For 8 crystals that contain tin, we calculated the band gaps with r2SCAN, using the unnamed code. The results are collected in the table below. The geometries used here come from an earlier relaxation with PBEsol. The column with the mean atomic mass needs no calculation, since the formula fixes it.

| crystal | structure | mean atomic mass (u) | band gap (eV) |
|---|---|---|---|
| AgAuPd2Sn2 | P-3m1 | 126 | 0.000 |
| Ge5Sn2Pb3 | R3m | 122 | 0.000 |
| In5Sn | R32 | 115 | 0.000 |
| SnPbSeO2 | I4mm | 87 | 0.000 |
| Sn4SeS7 | R3m | 65 | 1.227 |
| Sn3CO8 | C2 | 41 | 1.695 |
| ZrSiSn2O8 | P3m1 | 40 | 3.600 |
| Mg4Si2GeSnN8 | P1 | 29 | 3.226 |

As a rule, the band gap tends to be smaller where the mean atomic mass is higher. Compare ZrSiSn2O8 and Mg4Si2GeSnN8: ZrSiSn2O8 has a higher mean atomic mass, 40 u against 29 u, and still its band gap of 3.600 eV is larger than the 3.226 eV of Mg4Si2GeSnN8.